The effective hole mass and minimum direct gap of crystals that contain oxygen

For this report I calculated the effective hole mass and minimum direct gap of 9 crystals that contain oxygen, using PBE in CP2K 2026.2, and the results are gathered in the table below. The crystal structures had already been relaxed with LDA before these calculations were done. The mean atomic mass in the table is not a calculated result, as it follows directly from the chemical formula.

```
crystal,hole mass (mₑ),mean atomic mass (u),minimum direct gap (eV)
SnSiO4 (I4_1md),1.426,35,2.511
TiRuO3 (R3c),0.513,39,0.302
TaVO5 (Pm),1.867,45,1.339
LaLuAl2O6 (I-42m),1.039,46,3.826
AlIn3O6 (R3),2.424,47,2.054
Ta2NbVO10 (Pm),1.921,48,1.280
ScHf2NbO8 (Cmm2),1.937,52,2.702
SrCaHf2O6 (Amm2),1.567,58,4.437
HfWO5 (Pmn2_1),2.857,63,0.813
```

There is a general tendency for the effective hole mass to be larger where the mean atomic mass is higher. SrCaHf2O6 goes against this. Its mean atomic mass is higher than that of AlIn3O6 (58 u against 47 u), yet its effective hole mass is smaller (1.567 mₑ against 2.424 mₑ). The effective hole mass is largest for HfWO5, at 2.857 mₑ, and smallest for TiRuO3, at 0.513 mₑ.